Point defects in crystals that contain lanthanum, computed change in volume per atom and distance to the site's neighbours

For 9 point defects in crystals that contain lanthanum, change in volume per atom and distance to the site's neighbours were calculated with PBEsol, using VASP. The results are tabulated below.

| crystal | crystal structure | defect | change in volume (%) | mean distance to neighbours (Å) |
|---|---|---|---|---|
| La2SeO2 | P-3m1 | Sb-doped, cell of 30 atoms | 1.767 | 3.21 |
| LaMg3 | Fm-3m | Zr-doped, cell of 32 atoms | −2.129 | 3.05 |
| La2O3 | P-3m1 | 5.56% F, −1% biaxial strain in the (0001) plane | 0.097 | 2.78 |
| La2BiO2 | I4/mmm | Ba-doped, cell of 25 atoms | 3.748 | 2.59 |
| Ba2LaTaO6 | R-3 | P-doped, cell of 30 atoms | 3.618 | 2.57 |
| LaTiNO2 | I2_12_12_1 | 25% Cl | 13.383 | 2.42 |
| LaRu4P12 | Im-3 | Ir-doped, cell of 34 atoms | 0.205 | 2.37 |
| LaFeBi2O6 | R3 | Sn-doped, cell of 40 atoms | −0.867 | 2.11 |
| LaAlO3 | Imma | 12.5% Zn | 1.673 | 2.00 |

The table gives no clear connection between distance to the site's neighbours and change in volume per atom. Sb-doped La2SeO2 has the largest distance to the site's neighbours, 3.21 Å. LaAlO3 with 12.5% Zn has the smallest, 2.00 Å.